Longitudinal speed of sound, density and Poisson's ratio of crystals of space group P4/mmm that contain molybdenum from calculation

Using UPET 0.3.1, we computed the longitudinal speed of sound, density and Poisson's ratio of 17 crystals of space group P4/mmm that contain molybdenum at the PET-OMAD-S level. The results are listed in the table.

| crystal | longitudinal speed of sound (km/s) | density (g/cm³) | Poisson's ratio |
|---|---|---|---|
| TaW2Mo | 4.786 | 16.71 | 0.3382 |
| PtWMo2 | 5.392 | 15.62 | 0.3387 |
| WMo | 5.292 | 14.97 | 0.3304 |
| HfTaMo2 | 4.065 | 13.46 | 0.3963 |
| TaNbMo2 | 4.871 | 11.86 | 0.3789 |
| HfMoN2 | 6.521 | 11.85 | 0.3135 |
| TiRu6Mo | 6.181 | 11.29 | 0.3085 |
| NbMo3 | 5.837 | 10.00 | 0.3439 |
| Ti2Ru3Mo | 6.194 | 9.67 | 0.3124 |
| ZrMoN2 | 7.411 | 8.32 | 0.3076 |
| Ti2RuMo | 5.594 | 8.28 | 0.3623 |
| ZrMoCN | 7.381 | 8.03 | 0.2706 |
| TiMoN2 | 7.805 | 7.45 | 0.3282 |
| TiMoC2 | 8.308 | 6.97 | 0.2686 |
| Re3MoO12 | 7.878 | 6.62 | 0.2723 |
| Al2Mo | 6.428 | 4.44 | 0.2923 |
| WMoS6 | 6.002 | 3.93 | 0.3423 |

A higher Poisson's ratio is, for most of the crystals, accompanied by a lower longitudinal speed of sound. Comparing Ti2RuMo and TaW2Mo shows a deviation from this behaviour, since Ti2RuMo combines a higher Poisson's ratio (0.3623 against 0.3382) with a longitudinal speed of sound that is higher (5.594 km/s against 4.786 km/s). A similar inversion also appears for TiMoN2 relative to Al2Mo: its Poisson's ratio is higher (0.3282 against 0.2923), while its longitudinal speed of sound of 7.805 km/s is higher than the value of 6.428 km/s obtained for Al2Mo. The Poisson's ratio of WMo (0.3304) is close to that of TiMoN2 (0.3282), while the longitudinal speed of sound of WMo (5.292 km/s) departs clearly from that of TiMoN2 (7.805 km/s). Among the crystals considered, TiMoC2 has the highest longitudinal speed of sound (8.308 km/s), whereas HfTaMo2 has the lowest longitudinal speed of sound (4.065 km/s).